The table lists the ionisation energy and minimum direct gap of 12 films with (11-20) faces, calculated with AM05 in SIESTA. Geometries were taken from a preceding PBE relaxation.

```
crystal          crystal structure             film  ionisation energy (eV)  minimum direct gap (eV)
Al2In3P5(11-20)                R3m            8.2 Å                     5.3                    1.685
Si(11-20)                      R-3  7.1 Å, H-capped                     4.8                    1.585
AlGaSbAs(11-20)                R3m            4.2 Å                     5.1                    1.733
Li3LaSeC(11-20)               P3m1            4.0 Å                     2.6                    0.959
Al2BiAs(11-20)                P3m1           12.8 Å                     4.2                    0.792
Mg4CdSe5(11-20)                R3m            4.3 Å                     6.2                    3.054
CdZnS2(11-20)                 P3m1            8.0 Å                     6.1                    2.330
GaInSb2(11-20)                 R3m            9.1 Å                     4.5                    0.853
In3As2P(11-20)                P3m1            4.3 Å                     5.1                    1.884
GaInP2(11-20)                 P3m1            8.1 Å                     5.3                    1.841
CsMgCl3(11-20)            P6_3/mmc            7.4 Å                     6.6                    5.373
Ga5SbAs4(11-20)                R3m            4.1 Å                     5.0                    1.763
```

CsMgCl3(11-20) has the largest minimum direct gap in the table (5.373 eV), and Al2BiAs(11-20) has the smallest minimum direct gap (0.792 eV). In most cases the ionisation energy is higher where the minimum direct gap is larger. In3As2P(11-20) deviates from this trend: its minimum direct gap (1.884 eV) exceeds that of Al2In3P5(11-20) (1.685 eV), yet its ionisation energy (5.1 eV) is lower than that of Al2In3P5(11-20) (5.3 eV).